# A table of computed maximum shift of a host atom, outward shift of the neighbours, defect formation energy and density of states near the Fermi level for point defects in crystals that contain antimony

We calculated the maximum shift of a host atom, outward shift of the neighbours, defect formation energy and density of states near the Fermi level of 10 point defects in crystals that contain antimony with r2SCAN. The runs were done in the unnamed plane-wave code. The table below collects the results.

```json
[
  {"crystal": "Al3In3Sb2AsP3", "crystal structure": "Pmm2", "defect": "P vacancy (next to 3 Al and 1 In), cell of 47 atoms", "max. shift of a host atom (Å)": 2.5, "mean outward shift of neighbours (Å)": -0.5, "defect formation energy (eV)": 3.3, "DOS within 0.4 eV of the Fermi level (states/eV per atom)": 0.1},
  {"crystal": "GaIn2Sb3", "crystal structure": "P3m1", "defect": "In vacancy (site 2 of 2), cell of 23 atoms", "max. shift of a host atom (Å)": 0.3, "mean outward shift of neighbours (Å)": -0.3, "defect formation energy (eV)": 2.7, "DOS within 0.4 eV of the Fermi level (states/eV per atom)": 0.3},
  {"crystal": "PtSb2", "crystal structure": "Pa-3", "defect": "Pt vacancy, cell of 23 atoms", "max. shift of a host atom (Å)": 0.1, "mean outward shift of neighbours (Å)": -0.1, "defect formation energy (eV)": 2.1, "DOS within 0.4 eV of the Fermi level (states/eV per atom)": 0.3},
  {"crystal": "In6Sb2As3P", "crystal structure": "P3m1", "defect": "As-on-In antisite (site 1 of 6), cell of 36 atoms", "max. shift of a host atom (Å)": 0.1, "mean outward shift of neighbours (Å)": -0.1, "defect formation energy (eV)": 0.7, "DOS within 0.4 eV of the Fermi level (states/eV per atom)": 0.4},
  {"crystal": "Nb6BiSb", "crystal structure": "Pm-3", "defect": "Nb-on-Bi antisite, cell of 32 atoms", "max. shift of a host atom (Å)": 0.0, "mean outward shift of neighbours (Å)": 0.0, "defect formation energy (eV)": 0.2, "DOS within 0.4 eV of the Fermi level (states/eV per atom)": 0.7},
  {"crystal": "Ga2In2Sb3As", "crystal structure": "R3m", "defect": "As-on-In antisite (site 2 of 2), cell of 32 atoms", "max. shift of a host atom (Å)": 0.0, "mean outward shift of neighbours (Å)": 0.0, "defect formation energy (eV)": 1.4, "DOS within 0.4 eV of the Fermi level (states/eV per atom)": 0.1},
  {"crystal": "ScPd6Sb", "crystal structure": "P4/mmm", "defect": "Sb-on-Sc antisite, cell of 32 atoms", "max. shift of a host atom (Å)": 0.1, "mean outward shift of neighbours (Å)": 0.0, "defect formation energy (eV)": 2.0, "DOS within 0.4 eV of the Fermi level (states/eV per atom)": 0.4},
  {"crystal": "SrPtSb", "crystal structure": "P-6m2", "defect": "Sb-on-Pt antisite, +0.75% biaxial strain in the (0001) plane, cell of 24 atoms", "max. shift of a host atom (Å)": 0.7, "mean outward shift of neighbours (Å)": 0.1, "defect formation energy (eV)": 1.5, "DOS within 0.4 eV of the Fermi level (states/eV per atom)": 0.4},
  {"crystal": "In4AgSbSe8", "crystal structure": "R3m", "defect": "Sb-on-In antisite (4-fold site), cell of 28 atoms", "max. shift of a host atom (Å)": 0.3, "mean outward shift of neighbours (Å)": 0.1, "defect formation energy (eV)": 1.5, "DOS within 0.4 eV of the Fermi level (states/eV per atom)": 0.0},
  {"crystal": "Al3GaSbN3", "crystal structure": "–", "defect": "Al vacancy (site 3 of 3), sheet, cell of 31 atoms", "max. shift of a host atom (Å)": 0.6, "mean outward shift of neighbours (Å)": 0.2, "defect formation energy (eV)": 7.7, "DOS within 0.4 eV of the Fermi level (states/eV per atom)": 0.3}
]
```

Crystals with a higher defect formation energy tend to have a larger maximum shift of a host atom. The trend is not strict. An exception appears for the In vacancy in GaIn2Sb3 and the Sb-on-Pt antisite in SrPtSb. Their defect formation energies are 2.7 eV and 1.5 eV, so the defect formation energy of the In vacancy in GaIn2Sb3 is higher. Their maximum shifts of a host atom are 0.3 Å and 0.7 Å, so the maximum shift of a host atom of the In vacancy in GaIn2Sb3 is smaller.